The table lists the effective electron mass and band gap of 6 crystals of space group R-3m that contain chlorine, calculated with PBEsol in FLEUR. The crystal structures were relaxed beforehand with r2SCAN, a different method from the one used for these values.

| crystal | electron mass (mₑ) | band gap (eV) |
|---|---|---|
| LiAgCl2 | 0.4 | 2.36 |
| NaCuCl2 | 0.3 | 1.43 |
| K2BrCl | 0.4 | 4.44 |
| Li2HCl | 0.5 | 3.87 |
| KICl2 | 0.9 | 2.03 |
| RbICl2 | 0.9 | 2.02 |

Comparing the effective electron mass with the band gap does not reveal any clear pattern here. For the band gap, the extremes are K2BrCl at 4.44 eV and NaCuCl2 at 1.43 eV.